The table lists the change in volume per atom, distance to the site's neighbours and substitution energy of 9 oxygen-doped crystals that contain nitrogen, calculated with MACE-MPA-0+D3(BJ) in MACE 0.3.16.

```
crystal	crystal structure	defect	change in volume (%)	mean distance to neighbours (Å)	substitution energy (eV)
Sr2BrN	R-3m	O-doped, cell of 28 atoms	-0.44	2.628	-3.3
ZrCdN2	R-3m	O-doped, cell of 28 atoms	-0.23	2.417	-3.1
ScAlInN3	P-3m1	O-doped, cell of 48 atoms	0.04	2.331	-3.1
In3P2N	Pm	O-doped, cell of 24 atoms	1.08	2.321	-2.5
GaIn3N4	P3m1	O-doped, cell of 32 atoms	0.35	2.234	-2.6
Sc3AlN4	I4/mmm	O-doped, cell of 32 atoms	-0.37	2.233	-3.3
Al2Ga2P3N	C2	O-doped, cell of 32 atoms	0.44	2.110	-2.3
Si3Ge3N8	C2	O-doped, cell of 28 atoms	1.03	1.897	-1.8
TiSi5N8	Pm	O-doped, cell of 28 atoms	0.19	1.821	-2.4
```

In most cases, a larger distance to the site's neighbours goes with a lower substitution energy. The tendency does not hold for O-doped ZrCdN2 and O-doped Sc3AlN4. The distance to the site's neighbours of O-doped ZrCdN2 is larger, 2.417 Å against 2.233 Å, but its substitution energy, -3.1 eV, is higher than that of O-doped Sc3AlN4, -3.3 eV.